Films that contain fluorine: electron affinity and mean nearest-neighbour distance

Here we have 13 films that contain fluorine, and the table gives their electron affinity and mean nearest-neighbour distance as we calculate them with LDA in SIESTA.

```
crystal             crystal structure                    film  electron affinity (eV)  mean nearest-neighbour distance (Å)
BaZnAsF(100)                   P4/nmm                   6.3 Å                   2.743                                2.481
Cd3Br4F2(100)                  I4/mmm                   7.9 Å                   4.743                                2.390
SrF2(001)                        Pnma                   7.4 Å                   0.371                                2.361
NaTlF2(11-20)                    R-3m                   5.2 Å                   2.571                                2.330
NaBiF4(11-20)                    R-3m                   6.0 Å                   2.781                                2.248
SrCdF4(11-20)                    R-3m                   4.0 Å                   2.687                                2.247
KYF4(11-20)                      R-3m                   5.9 Å                   1.259                                2.217
Mg2Zn3F10(001)                      –  8 Å, Mg at the surface                   2.647                                1.937
ZnF2(001)                           –  8 Å, Zn at the surface                   3.606                                1.936
MgF2(001)                      rutile                  13.8 Å                   1.586                                1.934
Zr3Si3Br2N6F4(010)                  –  7 Å, Br at the surface                   3.074                                1.818
Zr3Si3N6Cl2F4(010)                  –  7 Å, Cl at the surface                   3.250                                1.800
ZrSiN2F2(010)                       –   7 Å, F at the surface                   3.385                                1.745
```

Knowing the electron affinity of a crystal here tells us little about its mean nearest-neighbour distance. The electron affinity runs from 0.371 eV for SrF2(001) up to 4.743 eV for Cd3Br4F2(100).